**Change in volume per atom and distance to the site's neighbours of point defects in crystals that contain silicon**

Listed here are 14 point defects in crystals that contain silicon together with their change in volume per atom and distance to the site's neighbours, each value having been calculated at the PET-MAD-S 1.6 level in UPET.

| crystal | crystal structure | defect | change in volume (%) | mean distance to neighbours (Å) |
|---|---|---|---|---|
| Ti2TaNbSi4 | Pmmm | Al-doped, cell of 32 atoms | 0.6 | 2.7651 |
| Si3Ge2Sn2C3 | R3m | 12.5% In | 1.1 | 2.4855 |
| Si5Ge3 | R3m | Al-doped, cell of 32 atoms | 0.6 | 2.4140 |
| TiTaSi4 | P2/c | 25% Zr | 2.4 | 2.7386 |
| Ta5Si3 | I4/mcm | 16.7% Sb | 4.0 | 2.7147 |
| Si3Ge2C | P3m1 | 25% P | -3.5 | 2.2781 |
| Si5Ge3C2 | Cm | Sb-doped, cell of 30 atoms | 1.7 | 2.4908 |
| Si | Cmcm | P-doped, cell of 36 atoms | -0.5 | 2.3549 |
| Si5Ge5Pb2 | P3m1 | Ga-doped, cell of 36 atoms | -2.4 | 2.3515 |
| TaSiC2 | P6_3mc | 12.5% N | -1.2 | 1.9624 |
| SiGe3 | Cm | In-doped, cell of 36 atoms | 1.3 | 2.5653 |
| Si3GeSn4 | R3m | Al-doped, +1% biaxial strain in the (0001) plane, cell of 32 atoms | 0.2 | 2.5369 |
| TiSi2 | Fddd | In-doped, cell of 36 atoms | 2.4 | 2.7613 |
| Ti5Si3 | P6_3/mcm | Al-doped, cell of 48 atoms | 0.5 | 2.7481 |

As a rule, those crystals whose distance to the site's neighbours is larger also have a change in volume per atom that is larger. Not every crystal fits. Al-doped Ti5Si3 has a larger distance to the site's neighbours than Sb-doped Si5Ge3C2 (2.7481 Å against 2.4908 Å), but a smaller change in volume per atom (0.5 % against 1.7 %). A further counterexample is provided by Al-doped Ti2TaNbSi4 and Ta5Si3 with 16.7% Sb. Although the distance to the site's neighbours of Al-doped Ti2TaNbSi4 is larger (2.7651 Å against 2.7147 Å), its change in volume per atom is smaller, at 0.6 % as opposed to 4.0 % for Ta5Si3 with 16.7% Sb. A mean distance to the site's neighbours of 2.7533 Å is found for the 4 entries that contain titanium, against 2.4154 Å for the rest of the table. The extremes of the distance to the site's neighbours in this set are Al-doped Ti2TaNbSi4, at 2.7651 Å, and TaSiC2 with 12.5% N, at 1.9624 Å, the former being the largest and the latter the smallest.